This table holds calculated values of the mean nearest-neighbour distance and minimum direct gap for 9 sheets that contain gallium, obtained with PBE+D3(BJ) in VASP.

| crystal | form | mean nearest-neighbour distance (Å) | minimum direct gap (eV) |
|---|---|---|---|
| LiGaCl4 | 2 layers | 2.382 | 3.3 |
| Ga2SeS | parallel, Se over S | 2.410 | 1.9 |
| GaSe | 2 layers | 2.461 | 1.5 |
| GaTlS2 | 2 layers | 2.483 | 0.4 |
| GaTe | turned 180°, Te over Te | 2.561 | 1.5 |
| GaCuBr4 | single layer | 2.564 | 0.5 |
| GaIn5Te3Se3 | 2 layers | 2.654 | 1.0 |
| GaIn5Te2Se4 | 2 layers | 2.665 | 0.9 |
| Ga2BiSbTe6 | single layer | 2.700 | 0.5 |

The table shows a general tendency for the minimum direct gap to decrease as the mean nearest-neighbour distance increases, although not in every case. An exception is GaIn5Te3Se3: its mean nearest-neighbour distance of 2.654 Å is larger than that of GaTlS2 (2.483 Å), while its minimum direct gap of 1.0 eV is larger than that of GaTlS2 (0.4 eV). The minimum direct gap is largest for LiGaCl4, at 3.3 eV, and smallest for GaTlS2, at 0.4 eV.